**Density of states near the Fermi level, substitution energy and distance to the site's neighbours of phosphorus-doped crystals that contain carbon**

For 10 phosphorus-doped crystals that contain carbon we calculated the density of states near the Fermi level, substitution energy and distance to the site's neighbours with r2SCAN, using VASP. The results are collected in the table below.

```
crystal	crystal structure	defect	DOS within 0.4 eV of the Fermi level (states/eV per atom)	substitution energy (eV)	mean distance to neighbours (Å)
Sr2Sc2As2C	P-6m2	P-doped, cell of 28 atoms	0.281	-3.456	2.6595
Si3C	P3m1	P-doped, cell of 32 atoms	0.149	-0.243	2.3132
NbSiC2	P6_3mc	P-doped, cell of 32 atoms	0.357	-0.164	2.2706
ZrHfAl4C5	R3m	P-doped, cell of 33 atoms	0.105	0.217	2.2882
Si4Ge2SnC3	P3m1	P-doped, cell of 30 atoms	0.168	0.776	2.2185
VC	rock salt	P-doped, cell of 32 atoms	0.499	1.487	2.2815
Ta2C	CdI2 type	P-doped, cell of 27 atoms	0.285	2.020	2.3318
Zr6CN5	P2/m	P-doped, cell of 24 atoms	0.304	3.030	2.4664
Ti2CN	I4_1/amd	P-doped, cell of 32 atoms	0.298	3.835	2.3015
ZrTi2CN2	I4mm	P-doped, cell of 30 atoms	0.331	4.475	2.3796
```

The largest distance to the site's neighbours in the table belongs to P-doped Sr2Sc2As2C, and the smallest distance to the site's neighbours belongs to P-doped Si4Ge2SnC3. Knowing the distance to the site's neighbours of a crystal in this set does not tell you much about its substitution energy. Group the rows into the 3 crystals that contain silicon and the rest. The first group has a mean distance to the site's neighbours of 2.2674 Å, the second a mean of 2.3869 Å. The pure elements serve as the source and sink for exchanged atoms, and all defects are neutral.